Below are the effective hole mass and longitudinal speed of sound of 7 crystals that contain hafnium. Every value was computed with PBEsol using the unnamed plane-wave code.

| crystal | structure | hole mass (mₑ) | longitudinal speed of sound (km/s) |
|---|---|---|---|
| NaHf2BiO6 | R3 | 2.5 | 5.02 |
| HfGeO4 | Cmmm | 1.7 | 6.89 |
| HfNiSi | half-Heusler | 0.7 | 5.58 |
| HfO2 | fluorite | 0.7 | 6.20 |
| ZrHf3O8 | P2/m | 2.1 | 6.51 |
| HfNiGe | half-Heusler | 0.5 | 5.12 |
| ScHfTaO6 | P4_2nm | 2.1 | 6.71 |

HfGeO4 has the highest longitudinal speed of sound in the table, at 6.89 km/s, while NaHf2BiO6 has the lowest longitudinal speed of sound, at 5.02 km/s. Set against each other, the longitudinal speed of sound and the effective hole mass of these crystals show no clear connection.